### Calculated defect formation energy and outward shift of the neighbours for point defects in crystals that contain aluminium

We used MACE with MACE-MPA-0 to calculate the defect formation energy and outward shift of the neighbours of 7 point defects in crystals that contain aluminium, and the table summarizes what came out.

| crystal | crystal structure | defect | defect formation energy (eV) | mean outward shift of neighbours (Å) |
|---|---|---|---|---|
| ZnAl2Ga2Pt | R3m | Pt-on-Ga antisite (4-fold site), cell of 24 atoms | -0.619 | 0.059 |
| Ti2Al3Co | Pmm2 | Al vacancy (site 2 of 6), cell of 47 atoms | 1.836 | -0.077 |
| AlGa4InSb6 | P3m1 | Al-on-Ga antisite (site 3 of 4), cell of 36 atoms | -0.022 | -0.005 |
| Hf4AlGaN2 | P-6m2 | Ga-on-Al antisite, cell of 32 atoms | -0.137 | -0.009 |
| V3Al2WC2 | P3m1 | W-on-Al antisite (next to 6 Al and 6 V), cell of 32 atoms | 0.945 | -0.010 |
| AlGa4As5 | Imm2 | As vacancy (next to 1 Al and 3 Ga), cell of 29 atoms | 2.830 | -0.428 |
| AlCu3 | Pmmm | Cu vacancy (next to 4 Al and 8 Cu), cell of 31 atoms | 0.735 | -0.026 |

There is a general tendency for the defect formation energy to be lower where the outward shift of the neighbours is larger. The Al-on-Ga antisite in AlGa4InSb6 and the Ga-on-Al antisite in Hf4AlGaN2 run against this tendency. Although the outward shift of the neighbours of the Al-on-Ga antisite in AlGa4InSb6 is larger, -0.005 Å as against -0.009 Å, its defect formation energy (-0.022 eV) is higher than that of the Ga-on-Al antisite in Hf4AlGaN2 (-0.137 eV). Across the table, the outward shift of the neighbours ranges from -0.428 Å for the As vacancy in AlGa4As5 to 0.059 Å for the Pt-on-Ga antisite in ZnAl2Ga2Pt. All defects are taken as neutral, with energies referred to atoms exchanged with the pure elements.